The table lists the layer spacing and work function of 12 sheets that contain vanadium, calculated with rev-vdW-DF2 in VASP.

\begin{tabular}{lrrr}
\hline
crystal & form & layer spacing (Å) & work function (eV) \\
\hline
VMoTe4 & 2 layers & 6.867 & 5.167 \\
VTe2 & turned 180°, Te over a hollow & 6.695 & 5.177 \\
VGe2As & 2 layers & 6.683 & 4.686 \\
HfVTe4 & 2 layers & 6.626 & 5.102 \\
VFe2Se4 & 2 layers & 6.253 & 4.957 \\
VBr3 & 2 layers & 6.096 & 5.728 \\
VFeBr6 & 2 layers & 6.001 & 6.014 \\
VMoS4 & 2 layers & 6.000 & 6.196 \\
VS2 & 3 layers & 5.958 & 6.191 \\
VSnSe4 & 2 layers & 5.883 & 5.644 \\
VSn2Se6 & 2 layers & 5.844 & 5.901 \\
VSbS4 & 2 layers & 5.766 & 5.869 \\
\hline
\end{tabular}

On the whole, the work function is smaller where the layer spacing is larger. The tendency does not hold for VMoS4 and VSbS4: VMoS4 has the larger layer spacing, 6.000 Å against 5.766 Å, but a larger work function, 6.196 eV against 5.869 eV. The layer spacing ranges from 5.766 Å for VSbS4 to 6.867 Å for VMoTe4. Grouping the crystals helps here: the 3 that contain tellurium have a mean layer spacing of 6.729 Å, the rest a mean of 6.054 Å.